Calculated mean nearest-neighbour distance, work function and surface energy of films that contain tungsten

This table covers 6 films that contain tungsten. For each, it gives the mean nearest-neighbour distance, work function and surface energy, calculated with r2SCAN in the unnamed plane-wave code.

| crystal | crystal structure | film | mean nearest-neighbour distance (Å) | work function (eV) | surface energy (J/m²) |
|---|---|---|---|---|---|
| TaW(100) | Cmmm | 4.8 Å | 2.64 | 3.6 | 3.668 |
| V3Al2WC2(11-20) | P3m1 | 7.3 Å | 2.14 | 3.9 | 2.917 |
| W2B(101) | I4/mcm | 3.6 Å | 2.18 | 4.0 | 3.397 |
| TaWSi4(010) | Cmmm | 4.0 Å | 2.50 | 4.5 | 2.369 |
| WN(10-10) | wurtzite | 9.9 Å | 1.98 | 4.9 | 1.159 |
| NbWO4(100) | Cmmm | 14.0 Å | 1.96 | 4.9 | 1.512 |

The surface energy is highest for TaW(100), at 3.668 J/m², and lowest for WN(10-10), at 1.159 J/m². The surface energy largely runs against the work function. Crystals with a larger work function mostly show a lower surface energy. Compare W2B(101) with V3Al2WC2(11-20). The work function of W2B(101) is larger, at 4.0 eV against 3.9 eV. But its surface energy is higher, at 3.397 J/m² against 2.917 J/m².